**Poisson's ratio and formation energy in crystals of space group Cmmm**

I ran PBE calculations in the unnamed plane-wave code on 8 crystals of space group Cmmm to get their Poisson's ratio and formation energy. The table gives the results.

\begin{tabular}{lrr}
\hline
crystal & Poisson's ratio & formation energy (eV/atom) \\
\hline
ZrGeO4 & 0.2799 & -2.4057 \\
VWO4 & 0.2786 & -2.1359 \\
GeSnO4 & 0.2765 & -1.5530 \\
HfGeO4 & 0.2747 & -2.4438 \\
TiGeO4 & 0.2593 & -2.2983 \\
CrW2O9 & 0.2373 & -1.8110 \\
YAl3N4 & 0.2322 & -1.0778 \\
WMoSi2Ge2 & 0.1680 & -0.1939 \\
\hline
\end{tabular}

Crystals with a higher formation energy mostly have a lower Poisson's ratio, though not without exceptions. VWO4 does not fit this: its formation energy is higher than that of HfGeO4 (−2.1359 eV/atom against −2.4438 eV/atom), yet its Poisson's ratio is higher (0.2786 against 0.2747). WMoSi2Ge2 has the highest formation energy in the table, −0.1939 eV/atom, and HfGeO4 the lowest, −2.4438 eV/atom.